**Crystals of space group Im-3m and their mean nearest-neighbour distance, Young's modulus and Grüneisen parameter**

We calculated the mean nearest-neighbour distance, Young's modulus and Grüneisen parameter of 13 crystals of space group Im-3m with PBEsol, using Quantum ESPRESSO. The results are given in the table.

| crystal | mean nearest-neighbour distance (Å) | Young's modulus (GPa) | Grüneisen parameter at 300 K |
|---|---|---|---|
| YSc3Ag4 | 2.9752 | 86.60 | 1.84 |
| Ta7W | 2.8231 | 193.15 | 1.69 |
| Sc4Cu3Ag | 2.8179 | 106.20 | 1.69 |
| Mg4TlAg3 | 2.9056 | 60.23 | 2.20 |
| Nb7Au | 2.8204 | 193.67 | 1.81 |
| TiRu4Si3 | 2.5406 | 365.62 | 2.28 |
| ScZr3Ru4 | 2.7847 | 228.67 | 1.64 |
| Al4RhIr3 | 2.5858 | 297.10 | 2.04 |
| Al3Ru4Si | 2.5562 | 317.48 | 1.98 |
| Mg4AuRh3 | 2.6961 | 149.45 | 1.82 |
| Ti3Ru4Si | 2.6023 | 327.77 | 1.78 |
| ScTi3Ru4 | 2.6611 | 269.75 | 1.73 |
| Sc3ZrRu4 | 2.7535 | 193.95 | 1.68 |

In general, a higher Young's modulus goes with a smaller mean nearest-neighbour distance, with some exceptions. The tendency does not hold for Ta7W and Sc4Cu3Ag. Although the Young's modulus of Ta7W is higher (193.15 GPa against 106.20 GPa), its mean nearest-neighbour distance is larger (2.8231 Å against 2.8179 Å).

The 3 crystals that contain silver have a mean Young's modulus of 84.34 GPa. The others have a mean of 253.66 GPa. The highest Young's modulus in the table is that of TiRu4Si3, 365.62 GPa. The lowest is that of Mg4TlAg3, 60.23 GPa.